We have now calculated the volume per atom and maximum atomic spin moment for 15 crystals of three elements, using PBE in VASP 6.6.1, and the results are collected in the table.

| crystal | structure | volume per atom (Å³) | max. spin moment of an atom (μB) |
|---|---|---|---|
| TiZnH6 | Imma | 9.24 | 0.5 |
| TiMnSi | Pnma | 13.57 | 1.6 |
| NbMnCo | Amm2 | 13.00 | 1.7 |
| Ti3Co2Si3 | P6_3/mcm | 13.22 | 0.0 |
| MgFeO3 | R-3 | 9.71 | 1.7 |
| InCoNi | P6_3/mmc | 14.12 | 0.8 |
| Mn2Mo4B | Fd-3m | 13.40 | 1.6 |
| La4Co2Sn5 | C2/m | 26.28 | 0.5 |
| ZrHf3Co2 | Fd-3m | 18.26 | 0.0 |
| Mg5Cu2O7 | I4/mmm | 9.61 | 0.5 |
| Al2Co2Cu | I4/mmm | 12.27 | 1.2 |
| Ba2Ca3Co9 | R3m | 18.88 | 1.6 |
| Sc3Ni13B2 | P6/mmm | 12.07 | 0.3 |
| Fe6PtGe | P4/mmm | 12.46 | 2.6 |
| MnFe2Pt | Pmm2 | 13.43 | 3.4 |

Of the crystals in the table, La4Co2Sn5 has the largest volume per atom, at 26.28 Å³, and TiZnH6 the smallest, at 9.24 Å³. Knowing the volume per atom of a crystal in this table tells us little about its maximum atomic spin moment. The 7 crystals that contain cobalt have a mean volume per atom of 16.58 Å³, compared with 11.69 Å³ for the rest.